For 6 crystals of space group C2 that contain selenium, the table gives the band gap, density and volume per atom as calculated in Quantum ESPRESSO at the PBE level. Mean atomic masses need no calculation of the kind above. They are read off the chemical formula.

| crystal | band gap (eV) | density (g/cm³) | volume per atom (Å³) | mean atomic mass (u) |
|---|---|---|---|---|
| Hg5Te3Se2 | 0.0 | 7.455 | 34.387 | 154 |
| Ge2Se3S | 1.7 | 4.011 | 28.580 | 69 |
| Ge4Se5S3 | 1.8 | 3.851 | 28.081 | 65 |
| Ti3Se2O4 | 1.4 | 2.667 | 25.283 | 41 |
| In2Cu2Se3S | 0.0 | 5.330 | 24.366 | 78 |
| VGaCu4Se8 | 0.0 | 5.220 | 22.873 | 72 |

Crystals with a higher density mostly have a smaller band gap. Ge2Se3S and Ti3Se2O4 run counter to this tendency. The density of Ge2Se3S (4.011 g/cm³) exceeds that of Ti3Se2O4 (2.667 g/cm³), whereas the band gap of Ge2Se3S (1.7 eV) is larger than that of Ti3Se2O4 (1.4 eV).